# Summary of calculated density and mean nearest-neighbour distance in crystals of space group P-4m2

For 14 crystals of space group P-4m2, the table gives the density and mean nearest-neighbour distance. These are calculated values, obtained with PBE in VASP 6.6.1. The column with the mean atomic mass needs no calculation, since it follows from the formula.

```
crystal      mean atomic mass (u)  density (g/cm³)  mean nearest-neighbour distance (Å)
La2CuHgSb4                 128.62              8.0                                3.072
SiSn3                       96.05              5.0                                2.716
ZrHf3Se8                   104.87              7.3                                2.678
Li2ZnCdP2                   42.27              4.0                                2.554
CuAgBr2                     82.81              5.1                                2.548
Ga4Sb2AsP                   78.54              5.0                                2.531
Al3InAs4                    61.93              4.1                                2.510
Zr2HfGeS8                   57.50              4.6                                2.499
Hf2CoPt3Si4                111.35             12.0                                2.459
CdSnN2                      64.78              6.7                                2.148
Ta2NbSiO8                   50.91              8.0                                1.983
NbVO4                       34.64              5.6                                1.971
ZrHfGe2O8                   45.25              6.9                                1.958
ZrSiO4                      30.55              4.8                                1.884
```

The mean nearest-neighbour distance spans from 1.884 Å for ZrSiO4 to 3.072 Å for La2CuHgSb4. As a rule, the mean atomic mass is higher where the mean nearest-neighbour distance is larger, with some exceptions.

Compare Li2ZnCdP2 and Hf2CoPt3Si4. The mean nearest-neighbour distance is larger for Li2ZnCdP2 (2.554 Å against 2.459 Å), but the mean atomic mass of Li2ZnCdP2 is lower (42.27 u against 111.35 u), contrary to the trend. With almost equal mean nearest-neighbour distance (2.499 Å for Zr2HfGeS8, 2.459 Å for Hf2CoPt3Si4), these two still differ clearly in mean atomic mass: 57.50 u against 111.35 u.

Keep in mind that such calculations say nothing about whether every one of these crystals can be made, and some are known only from theory.